Calculations with PBEsol, run in the unnamed code, supplied the density, volume per atom and Drude plasma energy of the 15 crystals that contain iridium collected in the table below.

| crystal | density (g/cm³) | volume per atom (Å³) | Drude plasma energy (eV) |
|---|---|---|---|
| PtIr (WC type) | 22.002 | 14.62 | 7.2 |
| AuIr (WC type) | 20.806 | 15.53 | 6.5 |
| IrRu (P-3m1) | 17.775 | 13.70 | 8.0 |
| TiIr2W (P4/mmm) | 17.410 | 14.69 | 6.5 |
| CuIr (P4/mmm) | 16.472 | 12.89 | 7.5 |
| Ir2SiGe (Heusler) | 14.611 | 13.78 | 6.9 |
| Ag3Ir (P-6m2) | 13.555 | 15.80 | 7.0 |
| CaIr2 (cubic Laves) | 13.447 | 17.47 | 3.6 |
| TiAlIrW (F-43m) | 12.873 | 14.54 | 4.9 |
| Nb2CuIr (Pmm2) | 12.114 | 15.13 | 4.7 |
| Al2RhIr (P4/mmm) | 10.947 | 13.24 | 4.5 |
| TiAlCoIr (P4mm) | 10.331 | 13.10 | 3.2 |
| Al2CoIr (Heusler) | 10.184 | 12.44 | 4.3 |
| Ga4CuIr (I422) | 9.721 | 15.22 | 5.8 |
| LaIrSi3 (I4mm) | 7.765 | 17.77 | 3.9 |

- Of all the crystals listed, IrRu has the highest Drude plasma energy, namely 8.0 eV, and TiAlCoIr the lowest, namely 3.2 eV.
- There is a general trend linking the two properties. Crystals whose density is higher mostly have a Drude plasma energy that is higher too.
- The comparison between CaIr2 and Ga4CuIr breaks the pattern. The density is 13.447 g/cm³ for CaIr2 and 9.721 g/cm³ for Ga4CuIr, but the Drude plasma energy of CaIr2, 3.6 eV, is lower than the 5.8 eV found for Ga4CuIr.